### A computational survey of densities of states near the Fermi level in crystals that contain copper

The table lists the densities of states near the Fermi level of 9 crystals that contain copper, calculated at the PBE+D4 level with CP2K. All calculations were performed on structures previously relaxed at the PBEsol level. The mean atomic mass requires no calculation and is obtained from the chemical formula.

| crystal | DOS within 0.2 eV of the Fermi level (states/eV per atom) | mean atomic mass (u) |
|---|---|---|
| Ba2Cu2SbP (P-6m2) | 0.212 | 92.41 |
| LaCu2 (P6/mmm) | 0.585 | 88.67 |
| AlCu2Ag2 (I4mm) | 0.259 | 73.96 |
| InCu4 (P-6m2) | 0.280 | 73.80 |
| SrGaCu2 (R-3m) | 0.480 | 71.11 |
| AlGaCu (half-Heusler) | 0.282 | 53.42 |
| LiCuAsCl (Pmmn) | 0.218 | 45.21 |
| Al2Cu (I4/mcm) | 0.332 | 39.17 |
| Ca2CuCl2O2 (I4/mmm) | 0.122 | 35.23 |

Within this table, no clear relation between the mean atomic mass and the density of states near the Fermi level is apparent. The density of states near the Fermi level ranges from 0.122 states/eV per atom for Ca2CuCl2O2 to 0.585 states/eV per atom for LaCu2.